**Crystals of space group Cmce and their density and mean nearest-neighbour distance**

Listed here are 8 crystals of space group Cmce with their density and mean nearest-neighbour distance. All values were calculated with PBEsol in Quantum ESPRESSO.

\begin{tabular}{lrr}
\hline
crystal & density (g/cm³) & mean nearest-neighbour distance (Å) \\
\hline
Bi & 11.233 & 3.29 \\
Li3InO2 & 3.613 & 1.98 \\
Ba4Ti3O10 & 6.093 & 2.13 \\
Sn & 6.601 & 3.01 \\
La2Co3 & 8.298 & 2.58 \\
SiO2 & 1.911 & 1.61 \\
Ga & 6.095 & 2.47 \\
RuGe2 & 8.530 & 2.52 \\
\hline
\end{tabular}

Among these crystals, the highest density belongs to Bi, at 11.233 g/cm³, and the lowest to SiO2, at 1.911 g/cm³. On the whole, the mean nearest-neighbour distance follows the density, with a higher density usually accompanied by a larger mean nearest-neighbour distance. One case against the tendency: RuGe2, with a higher density than Sn (8.530 g/cm³ against 6.601 g/cm³), has a mean nearest-neighbour distance of 2.52 Å, which is smaller than the 3.01 Å of Sn. The 3 crystals that contain oxygen have a mean density of 3.872 g/cm³, while the others average 8.151 g/cm³.